### Crystals of space group P6_3/mmc, calculated minimum optical phonon frequency and lattice parameter a

This memo covers 6 crystals of space group P6_3/mmc. Their minimum optical phonon frequency and lattice parameter a were calculated with UPET using PET-OMAD-S+D3(BJ), and the results are tabulated below. Unlike the other columns, the mean atomic mass is fixed by the formula and not calculated.

| crystal | min. optical phonon at Γ (cm⁻¹) | a (Å) | mean atomic mass (u) |
|---|---|---|---|
| WSe2 | 29.65 | 3.236 | 113.93 |
| WS2 | 33.97 | 3.117 | 82.65 |
| ScN | 279.92 | 3.662 | 29.48 |
| MoSe2 | 33.90 | 3.231 | 84.63 |
| BaO | 68.64 | 4.457 | 76.66 |
| GaCuO2 | 44.69 | 2.945 | 41.32 |

The highest minimum optical phonon frequency belongs to ScN (279.92 cm⁻¹) and the lowest to WSe2 (29.65 cm⁻¹). On the whole, crystals with a higher mean atomic mass have a lower minimum optical phonon frequency. Compare BaO with GaCuO2: mean atomic mass 76.66 u against 41.32 u, minimum optical phonon frequency 68.64 cm⁻¹ against 44.69 cm⁻¹. Here the higher mean atomic mass comes with a higher minimum optical phonon frequency, contrary to the tendency.